# The Young's modulus, longitudinal speed of sound, bulk modulus and Poisson's ratio of crystals that contain nitrogen

For 7 crystals that contain nitrogen, we collect here the Young's modulus, longitudinal speed of sound, bulk modulus and Poisson's ratio as calculated with optPBE-vdW using VASP.

```json
[
  {"crystal": "Mg2TaN3 (C2/m)", "Young's modulus (GPa)": 331.4, "longitudinal speed of sound (km/s)": 7.2, "bulk modulus (GPa)": 187.62, "Poisson's ratio": 0.21},
  {"crystal": "TiN (rock salt)", "Young's modulus (GPa)": 447.5, "longitudinal speed of sound (km/s)": 9.9, "bulk modulus (GPa)": 273.35, "Poisson's ratio": 0.23},
  {"crystal": "TiVN2 (P4/mmm)", "Young's modulus (GPa)": 423.3, "longitudinal speed of sound (km/s)": 9.5, "bulk modulus (GPa)": 288.88, "Poisson's ratio": 0.26},
  {"crystal": "Zn2GaPN4 (I-4)", "Young's modulus (GPa)": 253.2, "longitudinal speed of sound (km/s)": 7.5, "bulk modulus (GPa)": 174.52, "Poisson's ratio": 0.26},
  {"crystal": "VN (rock salt)", "Young's modulus (GPa)": 410.1, "longitudinal speed of sound (km/s)": 9.3, "bulk modulus (GPa)": 310.40, "Poisson's ratio": 0.28},
  {"crystal": "ZnAlSeN (R3m)", "Young's modulus (GPa)": 124.2, "longitudinal speed of sound (km/s)": 5.9, "bulk modulus (GPa)": 98.92, "Poisson's ratio": 0.29},
  {"crystal": "SiBPN4 (R3)", "Young's modulus (GPa)": 228.0, "longitudinal speed of sound (km/s)": 11.3, "bulk modulus (GPa)": 204.54, "Poisson's ratio": 0.31}
]
```

At one end of the range sits TiN, with a Young's modulus of 447.5 GPa. At the other end is ZnAlSeN, with 124.2 GPa. Broadly, crystals with a higher Young's modulus also tend to have a higher bulk modulus. Still, there are departures from the trend, such as TiN and VN. Here TiN has the higher Young's modulus, at 447.5 GPa against 410.1 GPa, while its bulk modulus is lower, at 273.35 GPa against 310.40 GPa.